**Crystals of space group P-43m that contain carbon: lattice parameter a and elastic constant C11**

The table below lists the lattice parameter a and elastic constant C11 of 9 crystals of space group P-43m that contain carbon. All values were calculated with GFN1-xTB in tblite.

```
crystal,a (Å),C11 (GPa)
Ge7C,5.5405,125.34
Ge5C3,4.9662,193.76
Ti4GeC3,4.9341,131.10
Si3SnC4,4.5401,297.81
Ti3SiC4,4.5278,220.71
Ge3C5,4.3595,367.37
Si3C5,4.2585,415.93
GeC7,3.8500,694.45
SiC7,3.8187,677.28
```

Crystals with a higher elastic constant C11 mostly have a smaller lattice parameter a, although this is a tendency and not a strict rule. An exception is Ge5C3: its elastic constant C11 is higher than that of Ti4GeC3 (193.76 GPa against 131.10 GPa), yet its lattice parameter a is larger (4.9662 Å against 4.9341 Å).